Films that contain cobalt and their calculated work function, density of states near the Fermi level and mean nearest-neighbour distance

We have now completed PBE calculations in Quantum ESPRESSO for 10 films that contain cobalt, and the table below gives the resulting work function, density of states near the Fermi level and mean nearest-neighbour distance for each of them.

| crystal | crystal structure | film | work function (eV) | DOS within 0.2 eV of the Fermi level (states/eV per atom) | mean nearest-neighbour distance (Å) |
|---|---|---|---|---|---|
| CoNi2Si6(001) | Immm | 5.7 Å | 5.0 | 0.506 | 2.3203 |
| MnCoB2(100) | Pmn2_1 | 9.1 Å | 5.0 | 0.518 | 1.9401 |
| Co3Pd2Si5(110) | – | 10 Å, Pd at the surface | 4.9 | 0.647 | 2.4104 |
| Fe2Co(001) | Fmmm | 6.0 Å | 4.8 | 0.954 | 2.4308 |
| MnFeCoPt(110) | P4mm | 6.1 Å | 4.8 | 0.636 | 2.4892 |
| Fe3Co2Ni(110) | P4/mmm | 4.1 Å | 4.7 | 0.691 | 2.3727 |
| Co2NiSi6(100) | I4/mmm | 3.8 Å | 4.7 | 0.488 | 2.2960 |
| Co6Pd(100) | C2/m | 12.6 Å | 4.6 | 1.120 | 2.4473 |
| ZnCo(10-10) | P6/mmm | 15.5 Å | 4.5 | 0.804 | 2.4530 |
| Ti5Al3Co2(110) | – | 10 Å, Co at the surface | 3.7 | 1.253 | 2.6142 |

There is a general tendency for the mean nearest-neighbour distance to be larger where the density of states near the Fermi level is higher, even if not every crystal follows it. This tendency does not hold everywhere. Fe2Co(001) has a higher density of states near the Fermi level than MnFeCoPt(110) (0.954 states/eV per atom against 0.636 states/eV per atom), yet its mean nearest-neighbour distance of 2.4308 Å is smaller than the 2.4892 Å of MnFeCoPt(110). The largest mean nearest-neighbour distance in the table belongs to Ti5Al3Co2(110) (2.6142 Å), and the smallest to MnCoB2(100) (1.9401 Å).